### Computed minimum direct gap, effective electron mass and volume per atom of crystals of three elements

The following table covers 8 crystals of three elements and gives their minimum direct gap, effective electron mass and volume per atom as calculated with r2SCAN+D3(BJ) in VASP. The mean atomic mass column reflects the formula of each crystal, not a computed value.

```
crystal	structure	mean atomic mass (u)	minimum direct gap (eV)	electron mass (mₑ)	volume per atom (Å³)
H3CF	P2_1/c	6.81	7.747	1.04	8.5
MgZnO2	P-6m2	30.42	2.586	0.28	11.0
SiC2N4	Pn-3m	15.45	4.827	1.22	20.9
In5BiSe9	Cm	99.59	1.429	0.40	26.3
SbSBr	Pnma	77.91	2.116	0.42	26.8
MoTe4Br	P-1	114.38	1.020	0.44	30.4
La2GeCl2	R-3m	84.27	0.709	0.42	30.6
Bi5SbTe9	Cm	154.34	0.625	0.13	34.6
```

The volume per atom and the minimum direct gap mostly move in opposite directions across the table. SiC2N4 and MgZnO2 go the other way. SiC2N4 has the larger volume per atom, 20.9 Å³ against 11.0 Å³, and still its minimum direct gap is larger, 4.827 eV against 2.586 eV.